**Band gap and bulk modulus of crystals that contain nitrogen**

For 10 crystals that contain nitrogen, the band gap and bulk modulus were calculated at the r2SCAN level using the unnamed code. The results are collected in the following table. The mean atomic mass column is derived from the formula of each crystal, not calculated.

| crystal | structure | band gap (eV) | mean atomic mass (u) | bulk modulus (GPa) |
|---|---|---|---|---|
| CrN | Pmmn | 0.3 | 33.00 | 267 |
| CaZrN2 | R-3m | 0.8 | 39.83 | 175 |
| BaNbO2N | P4/mmm | 0.2 | 55.25 | 191 |
| TaN | P-6m2 | 0.0 | 97.48 | 360 |
| LaN | P6_3mc | 1.4 | 76.46 | 82 |
| Mo2N | I4_1/amd | 0.0 | 68.64 | 315 |
| AlN | P6_3/mmc | 4.0 | 20.49 | 222 |
| InGa3N4 | P3m1 | 1.1 | 47.50 | 176 |
| LuN | rock salt | 0.2 | 94.49 | 186 |
| VN | rock salt | 0.0 | 32.47 | 336 |

In general, the higher the bulk modulus, the smaller the band gap, although the trend is not strict. An exception: AlN has a higher bulk modulus than CaZrN2 (222 GPa and 175 GPa), but the band gap of AlN, 4.0 eV, is larger than that of CaZrN2, 0.8 eV.